### Crystals that contain tellurium compared by effective hole mass and band gap

We take 6 crystals that contain tellurium and compare their effective hole mass and band gap, calculated with optB86b-vdW using VASP. Before these calculations, the structures had been relaxed with rVV10. The formula alone gives the mean atomic mass. It does not depend on the calculations.

```
crystal	mean atomic mass (u)	hole mass (mₑ)	band gap (eV)
ScGe2SbTe5 (P3m1)	105.55	0.2	0.42
WMo3Te8 (Pmm2)	124.37	1.4	0.75
BiTeS2 (C2)	100.17	0.5	0.37
Sc2Ge2Te5 (P-3m1)	97.02	0.8	0.72
Ge6Sn2TeSe6S (Cm)	81.67	0.4	0.73
PTeS2 (P1)	55.67	1.0	0.83
```

As the effective hole mass goes up, the band gap mostly goes up with it. The trend fails for WMo3Te8 and PTeS2. WMo3Te8 leads in effective hole mass, 1.4 mₑ to 1.0 mₑ, and yet its band gap of 0.75 eV is smaller than the 0.83 eV of PTeS2. Looking at band gap, the range runs from 0.37 eV for BiTeS2 up to 0.83 eV for PTeS2.